The formation energy, density and mean nearest-neighbour distance in this table were calculated for 11 crystals that contain selenium with MACE-MPA-0. The calculations were run in MACE.

```
crystal,structure,formation energy (eV/atom),density (g/cm³),mean nearest-neighbour distance (Å)
Zn2BeSeS2,Imm2,-0.83,4.069,2.2229
Pd2SeO,Fmmm,-0.29,7.595,2.2320
SnSeS,Pc,-0.32,4.103,2.4768
AgSe,zinc blende,0.07,5.594,2.6213
ZrTiSe4,P-4m2,-0.89,5.547,2.6358
Bi2Se3,Pnma,-0.39,7.234,2.8044
Ge2Sn2Te3Se,P4/mmm,-0.20,6.112,3.0239
BaCd3Se4,Pm-3m,-0.73,5.904,3.0289
Pb5Se2S3,R-3m,-0.55,7.535,3.0440
SnPbSe2,P4/mmm,-0.50,6.935,3.0706
Pb5Te4Se,I4/mmm,-0.45,7.844,3.2094
```

AgSe shows the highest formation energy in the table (0.07 eV/atom), while the lowest belongs to ZrTiSe4 (−0.89 eV/atom). In this table, the formation energy and the density show no clear relation to each other.